## Table of distance to the site's neighbours, substitution energy and change in volume per atom for point defects in crystals that contain germanium

This exercise uses 12 point defects in crystals that contain germanium. Their distance to the site's neighbours, substitution energy and change in volume per atom come from calculations with PET-OMAD-S in UPET.

```
crystal,crystal structure,defect,mean distance to neighbours (Å),substitution energy (eV),change in volume (%)
Ge,P6_3/mmc,"In-doped, cell of 36 atoms",2.5667,0.5,1.4
Si5Ge3,Cm,"Bi-doped, cell of 32 atoms",2.6629,1.4,2.2
AlGeP,P3m1,"In-doped, cell of 24 atoms",2.5675,1.2,2.0
NiPdSiGe,Pm,"Al-doped, cell of 32 atoms",2.5661,-0.5,-0.3
Ta6GeSn,Pm-3,"As-doped, cell of 32 atoms",2.8911,0.0,-0.1
Si3Ge4C,R3m,"Al-doped, cell of 32 atoms",2.3504,-1.2,0.4
SiGe7,R3,"In-doped, cell of 32 atoms",2.6975,0.1,1.4
Ni4Si3Ge,R3,"Al-doped, cell of 32 atoms",2.4529,-1.3,-0.5
SiGe5C6,P31m,"B-doped, cell of 36 atoms",1.9844,0.7,1.1
Si2GeN4,R3m,"Sb-doped, cell of 28 atoms",1.9617,2.8,2.9
GeSiC2,R3m,"Al-doped, cell of 28 atoms",2.0194,0.4,1.1
Si2Ge3Sn,P3m1,"Bi-doped, cell of 24 atoms",2.7394,0.8,3.9
```

Bi-doped Si2Ge3Sn has the largest change in volume per atom in the table, 3.9 %. The smallest change in volume per atom belongs to Al-doped Ni4Si3Ge, with -0.5 %. There is a trend. A higher substitution energy tends to go with a larger change in volume per atom. Compare Bi-doped Si5Ge3 and Bi-doped Si2Ge3Sn. The substitution energy is higher for Bi-doped Si5Ge3, 1.4 eV against 0.8 eV. Still, the change in volume per atom of Bi-doped Si5Ge3 is smaller, 2.2 % against 3.9 %. All defects here are neutral, and the energies refer to exchange of atoms with the pure elements.